For 10 crystals of space group P4/nmm, the density and volume per atom were calculated with PBE in VASP and are given in the table. The mean atomic mass is not a result of the calculations but follows from the formula.

```
crystal,mean atomic mass (u),density (g/cm³),volume per atom (Å³)
NaBe2,13.67,1.1,20.65
SiN,21.05,2.8,12.47
BaMgPF,52.90,3.9,22.70
CaSbC,57.95,4.8,20.23
MgFe3O,41.57,6.1,11.35
LaNbF2,67.45,6.4,17.41
TmHgCl,134.99,9.5,23.67
ZnOsTe,127.74,11.1,19.05
Ta2F,126.97,13.6,15.52
Ta2C,124.64,15.3,13.54
```

The density and the mean atomic mass tend to rise together across the table. Ta2C has a higher density than TmHgCl, 15.3 g/cm³ against 9.5 g/cm³. Its mean atomic mass is nevertheless lower, 124.64 u against 134.99 u. The mean atomic mass of TmHgCl is higher than that of Ta2C. Even so, TmHgCl has the lower density. The reason is the volume per atom, which is 23.67 Å³ for TmHgCl and 13.54 Å³ for Ta2C. This difference in volume outweighs the difference in mass. Ta2C has the highest density in the set, 15.3 g/cm³, while NaBe2 has the lowest density, 1.1 g/cm³.